Point defects in crystals that contain copper: change in volume per atom and distance to the site's neighbours

This table gives 14 point defects in crystals that contain copper with their change in volume per atom and distance to the site's neighbours, calculated in VASP with PBE.

```
crystal,crystal structure,defect,change in volume (%),mean distance to neighbours (Å)
YCu4Au,F-43m,"Sc-doped, cell of 24 atoms",-1.6,2.9425
Cu3TeS3Cl,Cm,"16.7% Cd, −1.6% biaxial strain in the (10-10) plane",5.2,2.5709
CuAg3Cl4,P-43m,"Zn-doped, cell of 32 atoms",1.7,2.3356
GaCuO2,P6_3/mmc,25% Zn,0.9,2.0685
CuSbS2,Pnma,25% Zn,1.1,2.3670
NaCuSe,Cmme,"12.5% Sb, +0.8% biaxial strain in the (110) plane",1.5,2.6100
Al5CuMo2,P4/mmm,25% V,-0.6,2.6987
AlInCu2S4,I-4,"Co-doped, cell of 32 atoms",-0.1,2.2672
Cu2SnBi,P-6m2,"As-doped, cell of 32 atoms",-1.0,2.6773
Ni5Cu3,I4/mmm,8.33% Mn,0.3,2.5204
Cu6As2P3Br3,R3,"Si-doped, cell of 28 atoms",0.7,2.3801
Cu2S3O12,R-3,"Zn-doped, cell of 34 atoms",-1.1,2.1042
LiCuAg6O4,I222,"Cl-doped, cell of 24 atoms",6.8,2.6003
Al3CuAg2,P3m1,"In-doped, cell of 24 atoms",2.4,2.9170
```

Here distance to the site's neighbours says little about change in volume per atom.